**Results for films that contain bismuth: ionisation energy and band gap**

Here we have 12 films that contain bismuth. Their ionisation energy and band gap were computed with PBE, using VASP 6.6.1.

| crystal | crystal structure | film | ionisation energy (eV) | band gap (eV) |
|---|---|---|---|---|
| AlGaBiSb(11-20) | R3m | 4.5 Å | 4.7 | 0.98 |
| BiSbSe3(100) | Pnma | 5.8 Å | 5.4 | 0.92 |
| BiF3(001) | Pnma | 7.6 Å | 7.7 | 4.42 |
| Na3Li3Bi2(11-20) | P-6m2 | 5.2 Å | 3.1 | 0.41 |
| In4BiSbP2(11-20) | – | 9 Å, Bi at the surface | 4.6 | 0.80 |
| BiSb(11-20) | R3m | 9.0 Å | 4.4 | 0.16 |
| InBi(110) | zinc blende | 4.8 Å | 4.4 | 0.73 |
| LiBiI4(110) | Imma | 12.5 Å | 6.2 | 1.94 |
| Bi2Sb2Te5Se(010) | Cm | 6.4 Å | 4.7 | 0.48 |
| NaBiS2(11-20) | R-3m | 8.1 Å | 4.8 | 1.90 |
| Bi2SO2(101) | I4/mmm | 7.4 Å | 5.0 | 2.06 |
| GaIn4Bi5(100) | I-4m2 | 4.8 Å | 4.4 | 0.52 |

Looking at the band gap, BiF3(001) sits at the top with 4.42 eV, while BiSb(11-20) is at the bottom with 0.16 eV. There is a clear tendency in the table for a higher ionisation energy to come with a larger band gap.

The tendency does not hold for BiSbSe3(100) compared with NaBiS2(11-20). Although the ionisation energy of BiSbSe3(100) is higher, at 5.4 eV against 4.8 eV, its band gap of 0.92 eV is smaller than the 1.90 eV of NaBiS2(11-20). If we split the table, the 5 crystals that contain antimony average 0.67 eV in band gap, the remaining ones 1.71 eV.